**Table of maximum shift of a host atom and defect formation energy for point defects in crystals that contain carbon**

Below are the maximum shift of a host atom and defect formation energy of 19 point defects in crystals that contain carbon. All values were calculated with SevenNet-0 in SevenNet.

| crystal | crystal structure | defect | max. shift of a host atom (Å) | defect formation energy (eV) |
|---|---|---|---|---|
| Li2Se3C | P6_3/mcm | Se interstitial, cell of 37 atoms | 1.263 | 0.64 |
| ZrTaC2 | R-3m | Ta vacancy, cell of 27 atoms | 0.123 | 5.33 |
| Si3SnC4 | R3m | C interstitial, cell of 33 atoms | 0.676 | 2.81 |
| VSiC2 | P3m1 | V interstitial, cell of 49 atoms | 1.345 | -1.55 |
| ZnCO3 | R-3c | O interstitial, cell of 41 atoms | 0.636 | 2.71 |
| TaNb2C3 | P-3m1 | C vacancy (next to 3 Nb and 3 Ta), cell of 23 atoms | 0.064 | 0.51 |
| CrMoC2 | P6_3/mmc | C vacancy, cell of 31 atoms | 0.243 | -0.30 |
| NbC | zinc blende | C vacancy, cell of 31 atoms | 0.104 | 0.34 |
| SiC | zinc blende | He interstitial, cell of 55 atoms | 0.028 | 1.88 |
| TaNbC2 | P4/mmm | C vacancy (next to 2 Nb and 4 Ta), cell of 31 atoms | 0.102 | 0.51 |
| Zr3CN2 | P-3m1 | C vacancy, cell of 23 atoms | 0.059 | 1.93 |
| ZrHfCN | P3m1 | Hf-on-Zr antisite, cell of 36 atoms | 0.032 | -0.24 |
| LiC6 | P6/mmm | O interstitial, cell of 43 atoms | 0.680 | 0.30 |
| ZrTa4C5 | R-3m | C vacancy (site 3 of 3), cell of 39 atoms | 0.046 | 0.75 |
| Hf5CN4 | R-3m | O interstitial, cell of 31 atoms | 0.359 | -1.47 |
| Si10SnC | Cm | Si vacancy (site 7 of 10), cell of 23 atoms | 1.837 | 1.50 |
| SiSnC2 | P3m1 | C interstitial, cell of 37 atoms | 0.715 | 1.66 |
| Ta2Mo2CN3 | P3m1 | Mo vacancy (next to 6 N), cell of 31 atoms | 0.321 | 0.88 |
| Zn5TeC2 | P-62m | C vacancy, −2% biaxial strain in the (0001) plane, cell of 23 atoms | 0.192 | -1.31 |

- No clear relation between defect formation energy and maximum shift of a host atom showed up in this table.
- Across the table, the 3 crystals that contain tin had a mean maximum shift of a host atom of 1.076 Å, and the others one of 0.350 Å.
- At the top of the range in maximum shift of a host atom stood the Si vacancy in Si10SnC with 1.837 Å, and at the bottom the He interstitial in SiC with 0.028 Å.

Energies were computed for neutral defects, with the pure elements as the reference for exchanged atoms.